Calculated band gaps of crystals with the rock-salt structure

Here we collect the band gaps of 20 crystals with the rock-salt structure. The values come from calculations with G0W0@LDA, run in ABINIT 10.8.3. Before these calculations, the structures were relaxed with a different method, r2SCAN. The mean atomic mass is not a calculated result. It follows from the formula.

```json
[
  {"crystal": "KF", "band gap (eV)": 10.177, "mean atomic mass (u)": 29.05},
  {"crystal": "LiCl", "band gap (eV)": 8.970, "mean atomic mass (u)": 21.20},
  {"crystal": "KCl", "band gap (eV)": 8.119, "mean atomic mass (u)": 37.27},
  {"crystal": "NaCl", "band gap (eV)": 8.081, "mean atomic mass (u)": 29.22},
  {"crystal": "RbCl", "band gap (eV)": 7.748, "mean atomic mass (u)": 60.46},
  {"crystal": "MgO", "band gap (eV)": 7.670, "mean atomic mass (u)": 20.15},
  {"crystal": "LiBr", "band gap (eV)": 7.218, "mean atomic mass (u)": 43.42},
  {"crystal": "KBr", "band gap (eV)": 6.943, "mean atomic mass (u)": 59.50},
  {"crystal": "RbBr", "band gap (eV)": 6.681, "mean atomic mass (u)": 82.69},
  {"crystal": "CaO", "band gap (eV)": 6.165, "mean atomic mass (u)": 28.04},
  {"crystal": "KI", "band gap (eV)": 6.042, "mean atomic mass (u)": 83.00},
  {"crystal": "LiI", "band gap (eV)": 5.936, "mean atomic mass (u)": 66.92},
  {"crystal": "RbI", "band gap (eV)": 5.868, "mean atomic mass (u)": 106.18},
  {"crystal": "NaI", "band gap (eV)": 5.500, "mean atomic mass (u)": 74.95},
  {"crystal": "SrO", "band gap (eV)": 5.364, "mean atomic mass (u)": 51.81},
  {"crystal": "SrSe", "band gap (eV)": 3.431, "mean atomic mass (u)": 83.30},
  {"crystal": "SrTe", "band gap (eV)": 2.871, "mean atomic mass (u)": 107.61},
  {"crystal": "ZnO", "band gap (eV)": 2.660, "mean atomic mass (u)": 40.69},
  {"crystal": "AgBr", "band gap (eV)": 1.893, "mean atomic mass (u)": 93.89},
  {"crystal": "PbSe", "band gap (eV)": 0.434, "mean atomic mass (u)": 143.09}
]
```

In most cases, a larger band gap comes with a lower mean atomic mass. RbBr and ZnO break the pattern. The band gap is 6.681 eV for RbBr and 2.660 eV for ZnO. The mean atomic mass is 82.69 u for RbBr and 40.69 u for ZnO, so that of RbBr is higher. We can split the table in two. The 4 crystals that contain chlorine average 8.229 eV in band gap. The others average 5.303 eV.